## Mean nearest-neighbour distance and density for a set of crystals that contain zinc

For this exercise I calculated the mean nearest-neighbour distance and density of 6 crystals that contain zinc with r2SCAN+D4+SOC, running the unnamed code, and collected the results in the table below. I did not calculate the mean atomic mass. It comes directly from the chemical formula.

```
crystal	structure	mean nearest-neighbour distance (Å)	density (g/cm³)	mean atomic mass (u)
Zn2PCl	P3m1	2.326	3.71	49.3
Zn6P3BrCl2	P31m	2.335	3.89	53.0
Zn6P3Br2Cl	P31m	2.344	4.08	56.7
Zn2PBr	P3m1	2.354	4.27	60.4
Zn2AsBr	R3m	2.424	4.74	71.4
Zn2BiBr	R3m	2.664	5.75	104.9
```

Without a single exception, the ranking by mean atomic mass repeats the ranking by mean nearest-neighbour distance. The largest mean nearest-neighbour distance in the table belongs to Zn2BiBr (2.664 Å), the smallest to Zn2PCl (2.326 Å).